These are calculated values, not measured ones: minimum direct gap and ionisation energy for 15 films that contain nitrogen, computed with PW91 using SIESTA. The crystal structures were relaxed with PBE beforehand, and these calculations use those geometries.

| crystal | crystal structure | film | minimum direct gap (eV) | ionisation energy (eV) |
|---|---|---|---|---|
| ScAlInN3(11-20) | P3m1 | 9.4 Å | 0.395 | 4.4 |
| ScN(001) | rock salt | 4.5 Å | 0.491 | 3.1 |
| InBPN(11-20) | P3m1 | 5.1 Å | 0.593 | 4.9 |
| Sc3Al2InN6(11-20) | – | 9 Å, In at the surface | 0.619 | 3.6 |
| Ta3N5(001) | Cmcm | 5.2 Å | 0.776 | 5.2 |
| AlGaAsN(11-20) | P3m1 | 5.4 Å | 0.854 | 5.0 |
| Mg2SiSnN4(100) | I-4 | 4.7 Å | 0.867 | 4.3 |
| Nb3N5(001) | Cmcm | 15.5 Å | 0.946 | 4.6 |
| Ga2InN3(100) | Cmc2_1 | 15.0 Å | 1.131 | 6.0 |
| Sc3Al2GaN6(11-20) | – | 9 Å, Ga at the surface | 1.150 | 3.7 |
| Sc2GaN3(10-10) | P-3m1 | 10.9 Å | 1.292 | 4.1 |
| YScInN3(010) | Imm2 | 7.1 Å | 1.363 | 3.8 |
| ScAlN2(11-20) | – | 9 Å, Al at the surface | 1.433 | 3.7 |
| ZnSiN2(11-20) | R3m | 6.2 Å | 1.544 | 5.6 |
| Ti2N2O(010) | Cmc2_1 | 12.1 Å | 1.985 | 4.3 |

In this table the ionisation energy and the minimum direct gap show no clear relation. Ti2N2O(010) has the largest minimum direct gap in the table at 1.985 eV, and ScAlInN3(11-20) the smallest minimum direct gap at 0.395 eV.